The table lists the Fermi velocity and density of states near the Fermi level of 9 crystals that contain tantalum, calculated with rSCAN in GPAW. The structures used here come from an earlier relaxation with r2SCAN. Unlike the calculated properties, the mean atomic mass requires nothing beyond the formula.

```
crystal             mean Fermi velocity (×10⁵ m/s)  mean atomic mass (u)  DOS within 0.2 eV of the Fermi level (states/eV per atom)
TaVW2 (Pmmm)                                  4.98                 149.9                                                      0.901
TaVRu2 (P4/mmm)                               3.67                 108.5                                                      0.877
ZrTaZnPt (P4mm)                               4.10                 133.2                                                      0.853
TaW (Cmmm)                                    6.44                 182.4                                                      0.750
HfTaSi2 (P4/mmm)                              5.36                 103.9                                                      0.478
TaW2Mo (Pmmm)                                 7.68                 161.1                                                      0.384
TaAl (Cmmm)                                   6.18                 104.0                                                      0.367
TaIr3 (Cu3Au type)                            6.55                 189.4                                                      0.322
TaZn3 (Cu3Au type)                            6.11                  94.3                                                      0.303
```

Crystals with a higher density of states near the Fermi level tend to have a lower Fermi velocity. The tendency does not hold for TaW2Mo and TaZn3. The density of states near the Fermi level of TaW2Mo, 0.384 states/eV per atom, is higher than that of TaZn3, 0.303 states/eV per atom, but its Fermi velocity, 7.68 ×10⁵ m/s, is higher than the 6.11 ×10⁵ m/s of TaZn3. Of the crystals listed, TaW2Mo has the highest Fermi velocity, 7.68 ×10⁵ m/s, and TaVRu2 has the lowest, 3.67 ×10⁵ m/s.